The density of states near the Fermi level, formation energy and mean nearest-neighbour distance of crystals of four elements

With PBE in SIESTA, the density of states near the Fermi level, formation energy and mean nearest-neighbour distance were calculated for 15 crystals of four elements, and the table collects the results.

\begin{tabular}{lrrrr}
\hline
crystal & structure & DOS within 0.2 eV of the Fermi level (states/eV per atom) & formation energy (eV/atom) & mean nearest-neighbour distance (Å) \\
\hline
Nb3AlPtMo3 & R3 & 1.2 & -0.2472 & 2.6004 \\
Ca4Li2CdAg & R-3m & 0.9 & -0.1880 & 3.2700 \\
Hf2VWSi4 & Pmmm & 0.7 & -0.2060 & 2.5773 \\
VPtSiGe & Pm & 0.6 & -0.3641 & 2.4928 \\
Ti2CrNiO6 & R3 & 0.6 & -2.4266 & 1.9330 \\
Al4Ni3Cu2Ru & P3m1 & 0.5 & -0.2762 & 2.4246 \\
VW3CN3 & P3m1 & 0.5 & -0.4967 & 2.1677 \\
Co2Ni2SiGe3 & Pm & 0.4 & -0.2793 & 2.3376 \\
ZnInNiP & P3m1 & 0.4 & -0.0884 & 2.3875 \\
CoNiSiGe & Pmc2\_1 & 0.4 & -0.3463 & 2.3154 \\
Ni3RuSi2Ge2 & Pm & 0.3 & -0.3631 & 2.3569 \\
Li4Mg2SnPb & R-3m & 0.2 & -0.3071 & 2.9050 \\
SrLuAl4Ge4 & P2/m & 0.2 & -0.3842 & 2.6515 \\
Zn2InPO2 & I4/mmm & 0.2 & -0.7642 & 2.2305 \\
CdCuPb2O4 & P4/mmm & 0.1 & -0.7791 & 2.1367 \\
\hline
\end{tabular}

The mean nearest-neighbour distance ranges from 1.9330 Å for Ti2CrNiO6 to 3.2700 Å for Ca4Li2CdAg. The formation energy and the mean nearest-neighbour distance tend to increase together across the table. The tendency does not hold for ZnInNiP and Li4Mg2SnPb: the formation energy of ZnInNiP is higher (−0.0884 eV/atom against −0.3071 eV/atom), but its mean nearest-neighbour distance, 2.3875 Å, is smaller than that of Li4Mg2SnPb, 2.9050 Å.

Such calculations leave open whether each crystal here can actually be made, and a few are known only on paper.